The bulk modulus, elastic constant C13, Young's modulus and mean nearest-neighbour distance of crystals that contain lutetium compared

In the table that follows, each of 10 crystals that contain lutetium is listed with its bulk modulus, elastic constant C13, Young's modulus and mean nearest-neighbour distance, as calculated in UPET 0.3.1 with PET-OMat-S.

```
crystal,bulk modulus (GPa),C13 (GPa),Young's modulus (GPa),mean nearest-neighbour distance (Å)
Lu2GeTe (I-42d),38,35.6,9.9,2.7948
Lu3Sc5S (P-62m),52,35.1,72.9,2.9623
Lu3Mn3Ga2Si (P-6),80,65.9,114.8,2.7033
LuCu5 (P6/mmm),115,81.9,118.7,2.5488
LuBO3 (R-3c),149,102.3,176.8,1.5578
DyLuIr6B4 (P6/mmm),251,207.3,304.8,2.3681
LaLuAl2O6 (P-3m1),163,138.8,178.8,1.9513
LuFe2B2C (I4/mmm),176,86.8,215.6,1.8572
Lu2BiSb (R-3m),55,42.9,75.0,3.0717
GdLuTe2 (R-3m),58,55.5,54.9,3.0495
```

The mean nearest-neighbour distance and the elastic constant C13 tend to move in opposite directions: where the mean nearest-neighbour distance is larger, the elastic constant C13 is usually lower. One exception is DyLuIr6B4 compared with LuBO3. Its mean nearest-neighbour distance of 2.3681 Å exceeds the 1.5578 Å of LuBO3, while its elastic constant C13 of 207.3 GPa is higher than the 102.3 GPa of LuBO3. A second exception appears when Lu2BiSb is compared with Lu3Sc5S. Lu2BiSb has the larger mean nearest-neighbour distance (3.0717 Å against 2.9623 Å), yet its elastic constant C13 of 42.9 GPa is higher than the 35.1 GPa found for Lu3Sc5S. The mean nearest-neighbour distance is largest for Lu2BiSb, at 3.0717 Å, and smallest for LuBO3, at 1.5578 Å.